## Films with (110) faces: electron affinity, ionisation energy and minimum direct gap

Here 9 films with (110) faces appear with their electron affinity, ionisation energy and minimum direct gap, each computed with rSCAN using VASP 6.6.1. The structures come from a prior relaxation with PBE.

```
crystal      crystal structure                     film  electron affinity (eV)  ionisation energy (eV)  minimum direct gap (eV)
CdS(110)           zinc blende                   12.6 Å                     4.5                    6.33                    1.858
PbSe(110)            rock salt                    4.4 Å                     3.2                    5.06                    1.999
PbS(110)             rock salt                   10.6 Å                     4.3                    4.55                    0.286
C(110)                 diamond          5.1 Å, H-capped                     0.9                    3.62                    2.749
AlAs(110)                    –  10 Å, As at the surface                     4.6                    5.66                    1.587
BeSiN2(110)              I-42d                    5.8 Å                     3.1                    6.57                    3.506
RbNaHI(110)               P4mm                   12.3 Å                     1.4                    4.91                    3.658
Na2BrF(110)             P4/mmm                    8.4 Å                     1.8                    6.94                    5.163
LiBO2(110)               I-42d                    4.5 Å                     0.8                    6.56                    6.131
```

LiBO2(110) shows the smallest electron affinity, 0.8 eV, and AlAs(110) the largest, 4.6 eV. The minimum direct gap and the electron affinity largely move in opposite directions. Compare Na2BrF(110) with C(110): Na2BrF(110) has the larger minimum direct gap (5.163 eV versus 2.749 eV) but the larger electron affinity (1.8 eV versus 0.9 eV).